For 17 crystals that contain aluminium, the Fermi velocity and density of states near the Fermi level given below were calculated with LAK in VASP. Geometries come from a separate, earlier relaxation with r2SCAN.

| crystal | mean Fermi velocity (×10⁵ m/s) | DOS within 0.2 eV of the Fermi level (states/eV per atom) |
|---|---|---|
| Al2CuAg (Pmm2) | 8.9 | 0.22 |
| Al3Ni (R-3m) | 7.5 | 0.25 |
| AlMoN2 (P-3m1) | 6.4 | 0.28 |
| Al3Rh (R-3m) | 6.3 | 0.43 |
| TiAlAg2 (P4/mmm) | 6.2 | 0.48 |
| TiAlCu2 (P4/mmm) | 6.0 | 0.46 |
| NbAl (Cmme) | 5.1 | 0.47 |
| AlMo (Cmme) | 4.9 | 0.61 |
| AlW (Cmme) | 4.8 | 0.54 |
| AlMo3 (Immm) | 4.0 | 0.69 |
| AlMo2 (I4/mmm) | 3.7 | 0.75 |
| AlRu3 (Immm) | 3.3 | 0.89 |
| Cr2Al (I4/mmm) | 3.3 | 0.72 |
| TiAl (P4/nmm) | 3.0 | 0.92 |
| TaAlCN (P3m1) | 2.8 | 0.41 |
| TiAlCo2 (P4/mmm) | 2.6 | 0.75 |
| AlCoNi (half-Heusler) | 2.6 | 1.20 |

Among these crystals, the density of states near the Fermi level is highest for AlCoNi (1.20 states/eV per atom) and lowest for Al2CuAg (0.22 states/eV per atom). The density of states near the Fermi level broadly decreases as the Fermi velocity increases across the table. The trend does not hold for AlMo relative to TaAlCN. The Fermi velocity is higher for AlMo (4.9 ×10⁵ m/s) than for TaAlCN (2.8 ×10⁵ m/s), while the density of states near the Fermi level is higher for AlMo (0.61 states/eV per atom) than for TaAlCN (0.41 states/eV per atom).